**Results for crystals that contain iodine: mean nearest-neighbour distance and minimum optical phonon frequency**

For 11 crystals that contain iodine, the mean nearest-neighbour distance and minimum optical phonon frequency were calculated with PBEsol using GPAW 26.7.0. The results are collected in the following table.

<table>
<tr><th>crystal</th><th>structure</th><th>mean nearest-neighbour distance (Å)</th><th>min. optical phonon at Γ (cm⁻¹)</th></tr>
<tr><td>Cs3I2Br</td><td>Cmmm</td><td>3.78</td><td>32.20</td></tr>
<tr><td>Rb3I2Br</td><td>P4/mmm</td><td>3.68</td><td>27.33</td></tr>
<tr><td>Rb5PI2</td><td>P4/mmm</td><td>3.53</td><td>-30.85</td></tr>
<tr><td>Tl3I2Br</td><td>P4/mmm</td><td>3.49</td><td>15.13</td></tr>
<tr><td>Cs2PdI6</td><td>I4/mmm</td><td>2.98</td><td>15.12</td></tr>
<tr><td>NaAg3I4</td><td>P-43m</td><td>2.84</td><td>24.42</td></tr>
<tr><td>LiAuI2</td><td>R3m</td><td>2.75</td><td>17.58</td></tr>
<tr><td>ZnCdAsI</td><td>R3m</td><td>2.52</td><td>35.85</td></tr>
<tr><td>FePI</td><td>Pmn2_1</td><td>2.35</td><td>114.24</td></tr>
<tr><td>LuCuIN</td><td>P3m1</td><td>2.17</td><td>49.56</td></tr>
<tr><td>NaIF2</td><td>R-3m</td><td>2.12</td><td>-71.31</td></tr>
</table>

Within this set, the minimum optical phonon frequency shows no evident dependence on the mean nearest-neighbour distance. The mean nearest-neighbour distance ranges from 2.12 Å for NaIF2 to 3.78 Å for Cs3I2Br. The phonon frequencies are listed in the table, where imaginary values are reported as negative numbers. Any such value implies that the structure is unstable in this configuration.